Results for crystals that contain oxygen: volume per atom and density

We calculate volume per atom and density for 11 crystals that contain oxygen with PET-MAD-S 1.6+D3(BJ), running UPET, and list the results below. Unlike the other columns, the mean atomic mass is read off the formula rather than computed.

```
crystal      structure  volume per atom (Å³)  density (g/cm³)  mean atomic mass (u)
Hf3SnO8          P-4m2                11.120            9.733                  65.2
CoAgO2            R-3m                10.188            8.101                  49.7
W3MoS6O2            Cm                16.646            7.247                  72.7
BaSrHfTiO6        Pmmm                13.176            6.898                  54.7
TaVCdO6            P-1                12.394            6.555                  48.9
LuSc5Ta2O14         C2                11.564            6.433                  44.8
BaNaZrBiO6       F-43m                14.366            6.433                  55.7
AgBiCl2O          Cmcm                20.864            6.427                  80.7
Ba2YNbO6         Fm-3m                14.985            6.122                  55.2
SrV2O6           Fm-3m                11.485            4.587                  31.7
Sc2O3             Fdd2                11.006            4.161                  27.6
```

For the volume per atom, AgBiCl2O leads the table with 20.864 Å³, and CoAgO2 comes last with 10.188 Å³. The table shows the volume per atom mostly following the mean atomic mass: higher mean atomic mass, larger volume per atom. Compare Hf3SnO8 with BaSrHfTiO6: the mean atomic mass of Hf3SnO8 is higher (65.2 u against 54.7 u), and still its volume per atom is smaller, at 11.120 Å³ against 13.176 Å³.